Point defects in crystals that contain niobium and their computed change in volume per atom, substitution energy and distance to the site's neighbours

The values of change in volume per atom, substitution energy and distance to the site's neighbours below were calculated, not measured. They cover 16 point defects in crystals that contain niobium and were obtained with PET-MAD-S 1.6 in UPET 0.3.1.

| crystal | crystal structure | defect | change in volume (%) | substitution energy (eV) | mean distance to neighbours (Å) |
|---|---|---|---|---|---|
| Nb3Sn | Pm-3n | Al-doped, cell of 32 atoms | -0.7 | -0.07 | 2.90 |
| Nb3Sb | Pm-3n | As-doped, cell of 32 atoms | -1.1 | -0.22 | 2.89 |
| Nb3Ge | Pm-3n | Al-doped, cell of 32 atoms | 0.2 | 0.34 | 2.89 |
| TaNbGa6 | P4/mmm | Cd-doped, cell of 32 atoms | 1.4 | 1.13 | 2.86 |
| TaNb3 | Fm-3m | V-doped, cell of 32 atoms | -0.8 | 0.15 | 2.82 |
| Ta2NbIr | Heusler | W-doped, cell of 32 atoms | -0.3 | 0.11 | 2.77 |
| TaNbRu2 | P4/mmm | Hf-doped, cell of 32 atoms | 0.3 | -0.66 | 2.71 |
| Nb3S4 | P6_3/m | Mo-doped, cell of 28 atoms | -0.5 | 1.27 | 2.59 |
| Nb4CoP | P4/mcc | B-doped, cell of 24 atoms | -1.7 | 1.08 | 2.53 |
| Zr3NbC4 | R-3m | N-doped, cell of 32 atoms | -0.6 | -2.31 | 2.34 |
| TaNb2CN2 | P3m1 | F-doped, cell of 24 atoms | 0.3 | -1.47 | 2.32 |
| TaNbC2 | R-3m | Zr-doped, cell of 28 atoms | 0.9 | -0.84 | 2.30 |
| ZrHfNbN3 | Imm2 | Ta-doped, cell of 30 atoms | -0.6 | 1.65 | 2.25 |
| Nb2C | CdI2 type | N-doped, cell of 27 atoms | -0.3 | -1.06 | 2.19 |
| Ta2NbC3 | P-3m1 | V-doped, cell of 24 atoms | -1.6 | 0.36 | 2.18 |
| NbN | NiAs type | Re-doped, cell of 36 atoms | -0.5 | 4.40 | 2.16 |

Knowing the distance to the site's neighbours of a crystal here says little about its substitution energy. Consider V-doped Ta2NbC3 and Re-doped NbN. Their distance to the site's neighbours is almost equal, at 2.18 Å and 2.16 Å. Their substitution energy is not, at 0.36 eV and 4.40 eV.

The defects are neutral. Their energies are for atoms exchanged with the pure elements.